Calculated minimum direct gaps of crystals that contain silicon

For 13 crystals that contain silicon, the table reports the minimum direct gaps as calculated with HSE06@PBE in GPAW. The calculations use crystal structures relaxed beforehand with another method, r2SCAN. The calculations do not produce the mean atomic mass. The formula alone determines it.

| crystal | structure | mean atomic mass (u) | minimum direct gap (eV) |
|---|---|---|---|
| Si4GeSn | P3m1 | 51 | 0.9 |
| Na2ZnSiO4 | C222_1 | 25 | 5.2 |
| ZnSiP2 | I-42d | 39 | 2.0 |
| SiGeSnO6 | P1 | 35 | 5.0 |
| MgSiAs2O8 | Amm2 | 28 | 4.3 |
| Hf3SiO8 | Immm | 58 | 4.6 |
| Si3SnO8 | Immm | 28 | 5.7 |
| Na2Si2O5 | Ccc2 | 20 | 6.4 |
| ZnSiAsP | Cc | 50 | 1.8 |
| Si2GeSnO8 | C2 | 31 | 5.3 |
| SiO2 | I4_1/amd | 20 | 9.2 |
| SiGeSnS6 | Cc | 46 | 3.0 |
| Si3N4 | P6_3/m | 20 | 6.1 |

- No crystal here exceeds SiO2 in minimum direct gap (9.2 eV), and none falls below Si4GeSn (0.9 eV).
- A larger minimum direct gap generally goes along with a lower mean atomic mass in this table, although the trend is not strict.
- Against the trend, the mean atomic mass of Hf3SiO8 is higher than that of ZnSiP2, 58 u against 39 u, although its minimum direct gap is larger, 4.6 eV against 2.0 eV.
- Among the crystals that contain oxygen, 8 in number, the minimum direct gap averages 5.7 eV. Among the rest it averages 2.8 eV.

The calculations leave open whether all of these crystals can be made, and some of them exist only on paper.